### Films with (111) faces: surface energy and mean nearest-neighbour distance

Here we give the surface energy and mean nearest-neighbour distance of 8 films with (111) faces. The values come from MEAM calculations in LAMMPS.

| crystal | crystal structure | film | surface energy (J/m²) | mean nearest-neighbour distance (Å) |
|---|---|---|---|---|
| Ti2Ni(111) | antifluorite | 6.8 Å | 2.344 | 2.4564 |
| Co(111) | fcc | 12.2 Å | 1.922 | 2.4708 |
| Pt(111) | fcc | 15.9 Å | 1.708 | 2.7697 |
| Ni3Pt(111) | Cu3Au type | 6.2 Å | 1.613 | 2.5297 |
| Ni3Pd(111) | Cu3Au type | 6.3 Å | 1.500 | 2.5297 |
| Pd(111) | fcc | 17.9 Å | 1.434 | 2.7432 |
| Ag(111) | fcc | 14.4 Å | 0.833 | 2.8510 |
| Al(111) | fcc | 20.9 Å | 0.628 | 2.8600 |

As a rule, the surface energy is lower where the mean nearest-neighbour distance is larger. The rule does not always hold. Ni3Pd(111) and Pt(111) are a counterexample. With 2.7697 Å against 2.5297 Å, Pt(111) has the larger mean nearest-neighbour distance. But its surface energy is higher: 1.708 J/m², against 1.500 J/m² for Ni3Pd(111). Ti2Ni(111) has the highest surface energy in the table, 2.344 J/m². Al(111) has the lowest, 0.628 J/m².